Calculated values of density, mean nearest-neighbour distance and maximum zone-centre phonon frequency without LO shift for 16 crystals that contain niobium follow. Method: LDA. Program: Quantum ESPRESSO 7.5.

```
crystal                density (g/cm³)  mean nearest-neighbour distance (Å)  max. phonon at Γ, no LO shift (cm⁻¹)
NbN (rock salt)                  8.598                                 2.18                                 422.2
TiNbRu2 (Heusler)                9.816                                 2.66                                 217.4
NbN (I4_1md)                     8.463                                 2.19                                 596.2
KNbO3 (P4mm)                     4.825                                 2.09                                 571.4
LiNbO3 (R3c)                     4.832                                 1.91                                 890.4
NbRuSb (half-Heusler)            9.297                                 2.64                                 237.9
NbO (Pm-3m)                      7.513                                 2.08                                 530.4
NbN (zinc blende)                6.864                                 2.03                                 467.6
NbFeSb (half-Heusler)            8.985                                 2.53                                 274.9
NbCoSb (half-Heusler)            9.040                                 2.54                                 237.0
NbP (I4_1md)                     6.717                                 2.51                                 396.0
NbRuSi (half-Heusler)            7.483                                 2.52                                 272.5
NbC (rock salt)                  8.040                                 2.21                                 552.5
NbMo (CsCl type)                 9.818                                 2.75                                 259.3
Ba2TiNbO6 (Fm-3m)                6.645                                 2.16                                 741.6
ZrNbO4 (P-4m2)                   6.606                                 2.06                                 660.7
```

Of all entries, LiNbO3 shows the highest maximum zone-centre phonon frequency without LO shift (890.4 cm⁻¹) and TiNbRu2 the lowest maximum zone-centre phonon frequency without LO shift (217.4 cm⁻¹). In most cases, the mean nearest-neighbour distance is smaller where the maximum zone-centre phonon frequency without LO shift is higher. NbN (I4_1md) runs against this: its maximum zone-centre phonon frequency without LO shift is higher than that of NbN (zinc blende) (596.2 cm⁻¹ against 467.6 cm⁻¹), yet its mean nearest-neighbour distance is larger (2.19 Å against 2.03 Å). Of the listed crystals, 5 contain oxygen. Their mean maximum zone-centre phonon frequency without LO shift is 678.9 cm⁻¹, against 357.6 cm⁻¹ for the remainder.